### Density of states near the Fermi level and maximum atomic spin moment calculated for point defects in crystals that contain oxygen

Here the density of states near the Fermi level and maximum atomic spin moment of 6 point defects in crystals that contain oxygen are shown. Each value was calculated in CP2K, with LDA as the method. Before these calculations, the crystal structures had been relaxed with r2SCAN.

```
crystal	crystal structure	defect	DOS within 0.4 eV of the Fermi level (states/eV per atom)	max. spin moment of an atom (μB)
CrO2	P4_2/mnm	Ga-doped, cell of 24 atoms	0.38	2.17
VPbO3	P4mm	4.17% N	0.39	1.05
Cu4O3	I4_1/amd	Cl-doped, cell of 28 atoms	0.53	0.00
VO2	rutile	25% Se	0.58	1.31
ScMnAsO	P4/nmm	Mn vacancy, cell of 31 atoms	0.58	3.44
CaNi3O4	Pm-3n	Ni vacancy, cell of 31 atoms	0.62	0.00
```

Of all crystals in the table, the Ni vacancy in CaNi3O4 has the highest density of states near the Fermi level, 0.62 states/eV per atom, while Ga-doped CrO2 has the lowest density of states near the Fermi level, 0.38 states/eV per atom. The density of states near the Fermi level does not follow the maximum atomic spin moment in any clear way for the crystals listed here.